# Table of formation energy, minimum direct gap and mean nearest-neighbour distance for crystals that contain tin

For 8 crystals that contain tin, the formation energy, minimum direct gap and mean nearest-neighbour distance below were calculated with PBEsol in SIESTA 5.4.2.

\begin{tabular}{lrrr}
\hline
crystal & formation energy (eV/atom) & minimum direct gap (eV) & mean nearest-neighbour distance (Å) \\
\hline
Si2Ge3SnN8 (Pm) & -0.4754 & 2.232 & 1.80 \\
MoSnPbO6 (P312) & -1.6945 & 0.696 & 2.02 \\
Nb2SnPb3O9 (Cm) & -2.0339 & 1.324 & 2.07 \\
SrZr2SnO6 (Pmm2) & -3.1066 & 3.057 & 2.13 \\
InSnPS6 (R3) & -0.4165 & 0.807 & 2.33 \\
MgSnSeS (R3m) & -0.9136 & 0.687 & 2.76 \\
GeSn2Te2Se (P3m1) & -0.2920 & 0.227 & 2.97 \\
SnPb3Te2Se2 (C2/m) & -0.4647 & 0.284 & 3.08 \\
\hline
\end{tabular}

Crystals with a larger mean nearest-neighbour distance mostly have a smaller minimum direct gap. One exception: SrZr2SnO6 has a larger mean nearest-neighbour distance than MoSnPbO6 (2.13 Å against 2.02 Å), while its minimum direct gap is larger (3.057 eV against 0.696 eV). SnPb3Te2Se2 has the largest mean nearest-neighbour distance in the table (3.08 Å), and Si2Ge3SnN8 has the smallest (1.80 Å). These results do not establish that each crystal can be made, and some of them exist only on paper.